**Table of density and volume per atom for crystals that contain palladium**

Calculated with PBE in VASP, the density and volume per atom of 10 crystals that contain palladium are collected in the table below. The column for mean atomic mass is derived from the formula alone.

| crystal | structure | mean atomic mass (u) | density (g/cm³) | volume per atom (Å³) |
|---|---|---|---|---|
| CoPdB2 | I-4m2 | 47 | 8.5 | 9.178 |
| Co3Pd2PtO6 | C2/m | 57 | 8.9 | 10.531 |
| GaPd2 | Pnma | 94 | 10.4 | 15.046 |
| Pd2W3Si3Ge | Fmm2 | 102 | 11.3 | 15.073 |
| Ga2Pd3Pt3 | Fmmm | 130 | 14.3 | 15.186 |
| Pd4Si3Ge | Pm | 73 | 7.8 | 15.439 |
| PdMoGe | P-62m | 92 | 9.8 | 15.456 |
| Pd2SiGe | P2_1/c | 78 | 8.2 | 15.835 |
| LiMg2Pd | Heusler | 40 | 3.9 | 17.061 |
| Pd4Se7S | R3 | 84 | 6.9 | 20.181 |

The highest density in the table belongs to Ga2Pd3Pt3 (14.3 g/cm³), the lowest to LiMg2Pd (3.9 g/cm³). In most cases, the crystals whose density is higher also have a higher mean atomic mass. Against the tendency, CoPdB2 has a higher density than Pd4Se7S (8.5 g/cm³ against 6.9 g/cm³) and still a mean atomic mass that is lower, 47 u against 84 u. More room per atom explains why Pd4Se7S is less dense than CoPdB2 even with heavier atoms. Its volume per atom is 20.181 Å³, compared with 9.178 Å³ for CoPdB2, and density is mean atomic mass divided by volume per atom.